**Comparing crystals of space group I4/mmm by maximum atomic spin moments**

For 17 crystals of space group I4/mmm we calculated the maximum atomic spin moments with r2SCAN in VASP, and the results are in the table below. The crystal structures had been relaxed with PBE+U before these calculations. Unlike the other columns, the mean atomic mass needs no calculation beyond the formula.

\begin{tabular}{lrr}
\hline
crystal & mean atomic mass (u) & max. spin moment of an atom (μB) \\
\hline
Ba2CoBiO6 & 63.86 & 2.83 \\
Cs2FeF4 & 56.81 & 3.68 \\
Cs3Ni2F7 & 54.09 & 1.74 \\
Ba2SrNi2O6 & 52.33 & 1.04 \\
Ba3V2O7 & 52.16 & 0.94 \\
Ba4TiV2O10 & 50.53 & 0.99 \\
Ba4Cr3MoO12 & 49.66 & 2.71 \\
SrLu2MnF10 & 48.75 & 4.64 \\
BaSr2Mn2O6 & 47.13 & 3.63 \\
Rb3Ni2F7 & 42.23 & 1.74 \\
Rb3Fe2F7 & 41.76 & 3.67 \\
Sr3Mn2O7 & 40.39 & 2.76 \\
Sr4TiV2O10 & 38.84 & 0.98 \\
K3Mn2F7 & 30.01 & 4.59 \\
KNa2Ni2F7 & 27.95 & 1.72 \\
KNa2VF6 & 25.00 & 1.85 \\
Na2CaV2O7 & 24.99 & 0.00 \\
\hline
\end{tabular}

SrLu2MnF10 comes out with the largest maximum atomic spin moment, at 4.64 μB, while Na2CaV2O7 has the smallest maximum atomic spin moment, at 0.00 μB. In this table the mean atomic mass and the maximum atomic spin moment do not seem to be related in any clear way. Averaged over the 4 crystals that contain manganese, the maximum atomic spin moment is 3.90 μB. For the rest it is 1.84 μB.